We calculated the defect formation energy and outward shift of the neighbours of 17 silicon vacancies in crystals that contain oxygen. The method was MACE-MPA-0. The program was MACE. The results are collected in the table below.

<table>
<tr><th>crystal</th><th>crystal structure</th><th>defect</th><th>defect formation energy (eV)</th><th>mean outward shift of neighbours (Å)</th></tr>
<tr><td>ZnSiO3</td><td>Cm</td><td>Si vacancy (4-fold site), cell of 29 atoms</td><td>9.220</td><td>0.4</td></tr>
<tr><td>MgZnSiO4</td><td>Imma</td><td>Si vacancy, cell of 27 atoms</td><td>13.084</td><td>0.4</td></tr>
<tr><td>ScInSi2O7</td><td>C2</td><td>Si vacancy, cell of 32 atoms</td><td>14.095</td><td>0.3</td></tr>
<tr><td>Li2TiSiO5</td><td>P4/nmm</td><td>Si vacancy, cell of 35 atoms</td><td>14.120</td><td>0.3</td></tr>
<tr><td>SrSiO3</td><td>cubic perovskite</td><td>Si vacancy, cell of 39 atoms</td><td>10.446</td><td>0.2</td></tr>
<tr><td>Si2N2O</td><td>Cmc2_1</td><td>Si vacancy, cell of 29 atoms</td><td>12.150</td><td>0.1</td></tr>
<tr><td>Si2GeSnO8</td><td>Cmm2</td><td>Si vacancy (site 2 of 2), cell of 23 atoms</td><td>13.068</td><td>0.1</td></tr>
<tr><td>Si3GeO8</td><td>Cmmm</td><td>Si vacancy (site 1 of 2), cell of 23 atoms</td><td>13.463</td><td>0.1</td></tr>
<tr><td>Y2Si2O7</td><td>C2/m</td><td>Si vacancy, cell of 32 atoms</td><td>15.243</td><td>0.1</td></tr>
<tr><td>SiGeO4</td><td>P2_1/c</td><td>Si vacancy, cell of 35 atoms</td><td>13.527</td><td>0.1</td></tr>
<tr><td>ZrHfSi2O8</td><td>I-4m2</td><td>Si vacancy (site 2 of 2), cell of 35 atoms</td><td>14.385</td><td>0.1</td></tr>
<tr><td>SiO2</td><td>P1</td><td>Si vacancy (site 3 of 4), cell of 23 atoms</td><td>14.215</td><td>0.0</td></tr>
<tr><td>In2Si2O7</td><td>C2/m</td><td>Si vacancy, cell of 32 atoms</td><td>14.633</td><td>0.0</td></tr>
<tr><td>SnSiO4</td><td>I4_1/amd</td><td>Si vacancy, cell of 35 atoms</td><td>13.459</td><td>0.0</td></tr>
<tr><td>YScSi2O7</td><td>C2</td><td>Si vacancy, cell of 32 atoms</td><td>12.339</td><td>-0.2</td></tr>
<tr><td>YTaSi2O8</td><td>I-4m2</td><td>Si vacancy (site 1 of 2), cell of 35 atoms</td><td>11.306</td><td>-0.2</td></tr>
<tr><td>TaAlSi2O8</td><td>I-4m2</td><td>Si vacancy (site 2 of 2), cell of 23 atoms</td><td>11.042</td><td>-0.3</td></tr>
</table>

Does the defect formation energy depend on the outward shift of the neighbours here? The table gives no clear sign of it. Which crystal has the highest defect formation energy? The answer is the Si vacancy in Y2Si2O7, with 15.243 eV. The lowest defect formation energy is found for the Si vacancy in ZnSiO3, with 9.220 eV.